Change in volume per atom, density of states near the Fermi level and distance to the site's neighbours across a set of point defects in crystals that contain titanium

The table below lists the calculated change in volume per atom, density of states near the Fermi level and distance to the site's neighbours of 10 point defects in crystals that contain titanium, obtained with r2SCAN in the unnamed plane-wave code.

<table>
<tr><th>crystal</th><th>crystal structure</th><th>defect</th><th>change in volume (%)</th><th>DOS within 0.4 eV of the Fermi level (states/eV per atom)</th><th>mean distance to neighbours (Å)</th></tr>
<tr><td>Ti8C5</td><td>R-3m</td><td>12.5% Zr</td><td>4.05</td><td>0.48</td><td>2.272</td></tr>
<tr><td>Hf4Ti3N7</td><td>R-3m</td><td>4.76% P</td><td>2.72</td><td>0.35</td><td>2.414</td></tr>
<tr><td>Hf2TiC3</td><td>I4/mmm</td><td>B-doped, cell of 30 atoms</td><td>0.70</td><td>0.16</td><td>2.324</td></tr>
<tr><td>ZrTi2NbSi8</td><td>Cm</td><td>Ge-doped, cell of 48 atoms</td><td>0.41</td><td>0.32</td><td>2.561</td></tr>
<tr><td>Ti2Rh</td><td>I4/mmm</td><td>2.78% Nb</td><td>0.26</td><td>0.55</td><td>2.907</td></tr>
<tr><td>Ti10Ga6C</td><td>P-31m</td><td>3.33% Ta</td><td>0.16</td><td>0.82</td><td>2.693</td></tr>
<tr><td>TiReSi</td><td>P-62m</td><td>V-doped, cell of 27 atoms</td><td>-0.03</td><td>0.39</td><td>2.454</td></tr>
<tr><td>Ti3In3Ir2</td><td>P-62m</td><td>Mo-doped, cell of 24 atoms</td><td>-0.36</td><td>0.46</td><td>2.893</td></tr>
<tr><td>TiAl6W</td><td>P4/mmm</td><td>Fe-doped, cell of 32 atoms</td><td>-0.44</td><td>0.23</td><td>2.758</td></tr>
<tr><td>HfTi3</td><td>P4/mmm</td><td>Mo-doped, cell of 32 atoms</td><td>-1.46</td><td>1.53</td><td>2.980</td></tr>
</table>

Broadly, crystals with a larger distance to the site's neighbours tend to have a smaller change in volume per atom. Not every crystal follows this pattern. Compare Ti2Rh with 2.78% Nb and V-doped TiReSi, whose distance to the site's neighbours values are 2.907 Å and 2.454 Å, respectively. Although the distance to the site's neighbours of Ti2Rh with 2.78% Nb is larger, its change in volume per atom (0.26 %) is larger than that of V-doped TiReSi (-0.03 %). The 3 crystals that contain carbon have a mean change in volume per atom of 1.64 %, compared with 0.16 % for the rest.